## Mean nearest-neighbour distance, Fermi velocity and density of states near the Fermi level: values for crystals of space group I4/mmm that contain palladium

Listed here are 7 crystals of space group I4/mmm that contain palladium with their mean nearest-neighbour distance, Fermi velocity and density of states near the Fermi level. The values were calculated with PBEsol, using VASP.

```
crystal	mean nearest-neighbour distance (Å)	mean Fermi velocity (×10⁵ m/s)	DOS within 0.2 eV of the Fermi level (states/eV per atom)
NbPd3	2.74	4.6	0.466
Ag3Pd	2.82	9.9	0.291
ZrPd2	2.79	4.1	0.620
Fe2CoPd	2.56	3.3	0.923
TiPd3	2.74	3.4	0.546
Cu3Pd	2.57	7.8	0.333
Au3Pd	2.83	9.1	0.326
```

The mean nearest-neighbour distance ranges from 2.56 Å for Fe2CoPd to 2.83 Å for Au3Pd. On the whole, the Fermi velocity is higher where the mean nearest-neighbour distance is larger. The tendency does not hold for ZrPd2 and Cu3Pd. With a mean nearest-neighbour distance of 2.79 Å, ZrPd2 exceeds Cu3Pd (2.57 Å), while its Fermi velocity of 4.1 ×10⁵ m/s is lower than the 7.8 ×10⁵ m/s of Cu3Pd. Descending a group in one element gives the series Cu3Pd 2.57 Å, Ag3Pd 2.82 Å, Au3Pd 2.83 Å, and the mean nearest-neighbour distance rises at every step. Fe2CoPd and Cu3Pd have almost the same mean nearest-neighbour distance (2.56 Å and 2.57 Å), but their Fermi velocities differ clearly: 3.3 ×10⁵ m/s against 7.8 ×10⁵ m/s.